Crystals of space group R3m: minimum optical phonon frequency, volume per atom and density

I run PBE+D3(BJ) calculations in VASP 6.6.1 for 10 crystals of space group R3m, and the table shows the resulting minimum optical phonon frequency, volume per atom and density.

```
crystal    min. optical phonon at Γ (cm⁻¹)  volume per atom (Å³)  density (g/cm³)
NaAsNF                              103.95                  12.9              4.2
Mg2PCl                               69.35                  24.4              2.0
Sc2TeSe2                             63.00                  24.7              5.1
InBiPCl                              56.63                  26.7              6.1
AgBiAsI                              52.57                  27.5              7.8
GaSbTe2S                             48.81                  25.5              6.2
GaTe                                 44.48                  29.8              5.5
ScBiTe2S                             40.34                  27.5              6.5
Mg2SbBr                              38.43                  31.5              3.3
Al4TeSe2S                            22.27                  25.1              3.5
```

The minimum optical phonon frequency is highest for NaAsNF, at 103.95 cm⁻¹, and lowest for Al4TeSe2S, at 22.27 cm⁻¹. Crystals with a higher minimum optical phonon frequency mostly have a smaller volume per atom, though not without exception. Compare AgBiAsI with Al4TeSe2S. The minimum optical phonon frequency is 52.57 cm⁻¹ for AgBiAsI and 22.27 cm⁻¹ for Al4TeSe2S. The volume per atom is 27.5 Å³ and 25.1 Å³. So AgBiAsI has the higher minimum optical phonon frequency and yet the larger volume per atom. Averaged over the crystals that contain sulfur, 3 in all, the minimum optical phonon frequency is 37.14 cm⁻¹. For the rest it is 61.20 cm⁻¹.